Below are 10 films with (100) faces that contain germanium with their electron affinity, band gap and ionisation energy. I computed every value in GPAW 26.7.0 at the PBE level.

\begin{tabular}{lrrrrr}
\hline
crystal & crystal structure & film & electron affinity (eV) & band gap (eV) & ionisation energy (eV) \\
\hline
Ge3Sn(100) & Pmn2\_1 & 4.2 Å, H-capped & 2.9 & 2.458 & 5.38 \\
Si2Ge(100) & I-4m2 & 5.9 Å, H-capped & 3.3 & 1.483 & 4.79 \\
SiGe5(100) & Imm2 & 6.1 Å, H-capped & 3.4 & 1.273 & 4.68 \\
Si5Ge(100) & I-4m2 & 7.8 Å, H-capped & 3.5 & 1.211 & 4.72 \\
Si3GeSn2(100) & Imm2 & 8.3 Å, H-capped & 3.7 & 0.745 & 4.48 \\
SiGe2Sn(100) & C2/m & 6.8 Å, H-capped & 4.2 & 0.183 & 4.42 \\
Ge3Sn2(100) & C2/m & 12.5 Å, H-capped & 4.3 & 0.227 & 4.52 \\
Si2GeC(100) & Pmn2\_1 & 6.7 Å & 4.4 & 0.561 & 4.96 \\
Pt3Ge2(100) & Cmcm & 3.5 Å & 4.8 & 0.159 & 4.98 \\
ZrGeO4(100) & Cmmm & 13.2 Å & 6.6 & 1.060 & 7.68 \\
\hline
\end{tabular}

I see a tendency for crystals with a larger band gap to have a smaller electron affinity, with some exceptions. Compare ZrGeO4(100) with SiGe2Sn(100). With 1.060 eV against 0.183 eV, ZrGeO4(100) has a larger band gap, yet its electron affinity of 6.6 eV is larger than the 4.2 eV of SiGe2Sn(100).

Of the crystals in the table, 6 contain silicon. Their mean electron affinity is 3.8 eV, while the others average 4.6 eV. In this table ZrGeO4(100) reaches the largest electron affinity, 6.6 eV, while Ge3Sn(100) has the smallest electron affinity, 2.9 eV.